**Density, elastic constant C12 and volume per atom of crystals that contain magnesium**

We calculated the density, elastic constant C12 and volume per atom of 14 crystals that contain magnesium with PET-OMAD-S, using UPET. The results are shown in the table below.

| crystal | density (g/cm³) | C12 (GPa) | volume per atom (Å³) |
|---|---|---|---|
| MgCdGe2O6 (R3) | 6.0 | 143 | 10.54 |
| MgGeO3 (R-3) | 4.9 | 134 | 9.79 |
| MgGa2GeN4 (I-4) | 5.3 | 131 | 11.55 |
| MgZrGaRu (F-43m) | 7.2 | 114 | 16.55 |
| MgInNi2 (Heusler) | 7.5 | 110 | 14.19 |
| MgAl2GeC (P3m1) | 3.5 | 110 | 15.32 |
| MgSnN2 (P3m1) | 5.1 | 96 | 14.04 |
| MgZr2N3Cl (P4/mmm) | 5.0 | 81 | 13.51 |
| Mg3ZnO4 (P4/mmm) | 4.4 | 62 | 9.47 |
| MgS (P6_3mc) | 2.1 | 48 | 22.54 |
| MgCdS2 (R3m) | 3.5 | 47 | 23.63 |
| MgZnSe2 (P6_3mc) | 4.2 | 43 | 24.24 |
| MgGa2P2 (P6_3/mmc) | 3.9 | 42 | 19.02 |
| BaMgSi (P4/nmm) | 3.8 | 5 | 27.33 |

Of all the crystals in the table, MgCdGe2O6 has the highest elastic constant C12, at 143 GPa, and BaMgSi has the lowest elastic constant C12, at 5 GPa. As a rule, crystals with a larger volume per atom have a lower elastic constant C12, though the rule does not hold in every case. One exception is given by MgZrGaRu and Mg3ZnO4, with values of volume per atom of 16.55 Å³ and 9.47 Å³ and values of elastic constant C12 of 114 GPa and 62 GPa. Here the crystal with the larger volume per atom, MgZrGaRu, has the higher elastic constant C12. It helps to compare groups. Among the 4 crystals that contain germanium, the elastic constant C12 averages 130 GPa, whereas the remaining crystals average 65 GPa.